The calculations covered 17 crystals that contain phosphorus. They were done in UPET with PET-MAD-S 1.6. The table records the bulk modulus and elastic constant C33 for each.

\begin{tabular}{lrr}
\hline
crystal & bulk modulus (GPa) & C33 (GPa) \\
\hline
Cs2Rb2PI (R-3m) & 8.1 & 9.80 \\
K2Na2PBr (P4mm) & 16.5 & 21.93 \\
K6NbPSe8 (R3) & 17.0 & 27.82 \\
KSnP (P6\_3mc) & 30.9 & 47.96 \\
Sr2PBr (R-3m) & 32.9 & 45.50 \\
AlIn2Sb2P (I-4m2) & 51.2 & 73.03 \\
In2SbP (P3m1) & 51.5 & 104.55 \\
CdPbP2 (R3m) & 53.7 & 92.64 \\
Ga6Sb3AsP2 (P3m1) & 59.5 & 127.39 \\
GaIn2As2P (I-4m2) & 60.3 & 88.79 \\
MgCd2AsP (P3m1) & 61.6 & 101.63 \\
AlGa2SbP2 (I-4m2) & 67.5 & 105.66 \\
Al5As3P2 (R3m) & 71.9 & 146.27 \\
In4P3N (R3m) & 74.8 & 150.90 \\
Al7AsP6 (R3m) & 78.0 & 159.32 \\
AlBSbP (P3m1) & 86.4 & 217.46 \\
TaP (P-62m) & 142.8 & 240.38 \\
\hline
\end{tabular}

We saw a tendency in the table. Where the bulk modulus was higher, the elastic constant C33 was mostly higher too. The tendency failed for GaIn2As2P and In2SbP. GaIn2As2P had a higher bulk modulus (60.3 GPa against 51.5 GPa). But its elastic constant C33 of 88.79 GPa was lower than the 104.55 GPa of In2SbP.

Another case went against the trend. We compared MgCd2AsP with Ga6Sb3AsP2. The bulk modulus was higher for MgCd2AsP (61.6 GPa against 59.5 GPa). The elastic constant C33 of MgCd2AsP was lower than that of Ga6Sb3AsP2, though (101.63 GPa against 127.39 GPa). Among the crystals that contain potassium, 3 in all, the elastic constant C33 averaged 32.57 GPa. The remaining crystals averaged 118.81 GPa. The elastic constant C33 ranged from 9.80 GPa for Cs2Rb2PI to 240.38 GPa for TaP.